Crystals of space group P4/mmm: calculated elastic constant C11, maximum zone-centre phonon frequency without LO shift and Poisson's ratio

The table gives the elastic constant C11, maximum zone-centre phonon frequency without LO shift and Poisson's ratio of 13 crystals of space group P4/mmm, all of which I computed at the PBE level using GPAW.

```
crystal  C11 (GPa)  max. phonon at Γ, no LO shift (cm⁻¹)  Poisson's ratio
HfNbC2      524.91                                 628.9           0.2010
ZrTaC2      516.91                                 616.1           0.2016
HfTiC2      470.22                                 644.0           0.2048
FeSi2       319.80                                 540.7           0.2260
HfTiN2      492.58                                 560.0           0.2395
VMoC2       570.48                                 596.5           0.2468
TiAl        197.27                                 303.3           0.2490
Al2CoRu     296.34                                 376.8           0.2584
ZrAlC2      346.12                                 639.0           0.2724
CuSnPF       91.90                                 373.9           0.2733
NaBi         72.21                                 151.3           0.2792
TaW2Mo      418.51                                 225.9           0.3047
InAu         81.19                                  82.6           0.4516
```

I observe a tendency for the Poisson's ratio to decrease as the maximum zone-centre phonon frequency without LO shift increases, with some exceptions. An exception: ZrAlC2 has a higher maximum zone-centre phonon frequency without LO shift than FeSi2 (639.0 cm⁻¹ against 540.7 cm⁻¹), yet its Poisson's ratio of 0.2724 is higher than the 0.2260 of FeSi2. Among the crystals, 5 contain carbon. Their mean maximum zone-centre phonon frequency without LO shift is 624.9 cm⁻¹, compared with 326.8 cm⁻¹ for the others. The maximum zone-centre phonon frequency without LO shift ranges from 82.6 cm⁻¹ for InAu to 644.0 cm⁻¹ for HfTiC2.